In the table below, 15 films that contain indium are listed together with their mean nearest-neighbour distance and surface energy, which were calculated with PET-MAD-S 1.6 using UPET 0.3.1.

| crystal | crystal structure | film | mean nearest-neighbour distance (Å) | surface energy (J/m²) |
|---|---|---|---|---|
| Cs2ScInF6(110) | Fm-3m | 13.4 Å | 2.247 | 0.142 |
| GaInSb2(11-20) | P3m1 | 6.8 Å | 2.684 | 0.451 |
| AlInSbAs(11-20) | P3m1 | 4.3 Å | 2.504 | 0.478 |
| InAlSb2(11-20) | R3m | 6.8 Å | 2.693 | 0.554 |
| InAs(110) | zinc blende | 6.5 Å | 2.631 | 0.625 |
| Al3In2As2P3(11-20) | R3m | 4.0 Å | 2.363 | 0.642 |
| AlIn4As5(11-20) | R3m | 6.4 Å | 2.571 | 0.652 |
| AlInAs2(11-20) | R3m | 6.2 Å | 2.484 | 0.712 |
| AlInP2(110) | I-42d | 6.0 Å | 2.381 | 0.911 |
| YScInN3(110) | I4mm | 7.0 Å | 2.250 | 1.065 |
| Sc3AlInN5(110) | I4mm | 8.9 Å | 2.117 | 1.126 |
| AlGaIn2N4(11-20) | R3m | 6.7 Å | 1.940 | 1.474 |
| InN(110) | zinc blende | 14.1 Å | 2.129 | 1.501 |
| Na3In2CoO6(010) | C2/m | 9.4 Å | 2.084 | 1.513 |
| ScAl2InN4(11-20) | P3m1 | 6.6 Å | 1.913 | 1.580 |

The surface energy ranges from 0.142 J/m² for Cs2ScInF6(110) to 1.580 J/m² for ScAl2InN4(11-20). As a rule, the crystals with the larger mean nearest-neighbour distance are those with the lower surface energy. AlIn4As5(11-20) and Cs2ScInF6(110) run against this tendency. Although AlIn4As5(11-20) has the larger mean nearest-neighbour distance (2.571 Å, compared with 2.247 Å for Cs2ScInF6(110)), its surface energy of 0.652 J/m² is higher than the 0.142 J/m² of Cs2ScInF6(110). Although the mean nearest-neighbour distance of Cs2ScInF6(110) (2.247 Å) is close to that of YScInN3(110) (2.250 Å), their surface energy differs clearly: 0.142 J/m² against 1.065 J/m². The mean surface energy is 1.349 J/m² among the 5 crystals that contain nitrogen and 0.668 J/m² among those that do not.